What follows is a table of 12 crystals that contain aluminium. The Poisson's ratio and minimum direct gap in it were calculated at the PBE level with VASP.

```
crystal	structure	Poisson's ratio	minimum direct gap (eV)
AlAgSeS	I2_12_12_1	0.352	1.507
Al4GaAsP4	Cm	0.254	1.769
Al6As3P2N	P31m	0.266	0.695
AlInS3	R32	0.321	1.485
AlBP2	P-4m2	0.220	0.768
AlGa2N3	P-3m1	0.219	2.388
AlGaInAs3	Imm2	0.256	0.274
Al5SbAs3P	R3m	0.255	0.600
AlGaIn2P4	P-4m2	0.264	1.136
ScAlCu2O4	P-3m1	0.335	2.274
Al2O3	R-3c	0.238	5.853
Al2SbAs	R3m	0.254	0.361
```

The highest Poisson's ratio in the table belongs to AlAgSeS (0.352). The lowest belongs to AlGa2N3 (0.219). For these crystals, knowing the Poisson's ratio doesn't tell you much about the minimum direct gap.